**Shear modulus and Debye temperature across crystals that contain oxygen**

The following table covers 10 crystals that contain oxygen and gives their shear modulus and Debye temperature as calculated with SevenNet-0+D3(BJ) in SevenNet.

<table>
<tr><th>crystal</th><th>structure</th><th>shear modulus (GPa)</th><th>elastic Debye temperature (K)</th></tr>
<tr><td>TaNb5O15</td><td>P1</td><td>43.98</td><td>406.07</td></tr>
<tr><td>NaNbO3</td><td>R3c</td><td>43.88</td><td>454.75</td></tr>
<tr><td>YAlO3</td><td>cubic perovskite</td><td>115.04</td><td>707.06</td></tr>
<tr><td>La2LuTaO7</td><td>Cmmm</td><td>68.01</td><td>402.74</td></tr>
<tr><td>ZrTi3S4O4</td><td>Cm</td><td>15.10</td><td>273.20</td></tr>
<tr><td>Lu4NbGaO10</td><td>Cc</td><td>39.49</td><td>315.49</td></tr>
<tr><td>NbCuO3</td><td>R-3c</td><td>51.55</td><td>438.75</td></tr>
<tr><td>BaSrTiSnO6</td><td>F-43m</td><td>93.58</td><td>546.89</td></tr>
<tr><td>ZrGeO4</td><td>Cmmm</td><td>98.04</td><td>620.84</td></tr>
<tr><td>ScTaO4</td><td>P2_1</td><td>88.72</td><td>520.13</td></tr>
</table>

A higher Debye temperature usually goes with a higher shear modulus in this set. The trend fails for NaNbO3 against La2LuTaO7: NaNbO3 leads in Debye temperature (454.75 K against 402.74 K), but its shear modulus is lower (43.88 GPa against 68.01 GPa). The shear modulus ranges from 15.10 GPa for ZrTi3S4O4 up to 115.04 GPa for YAlO3.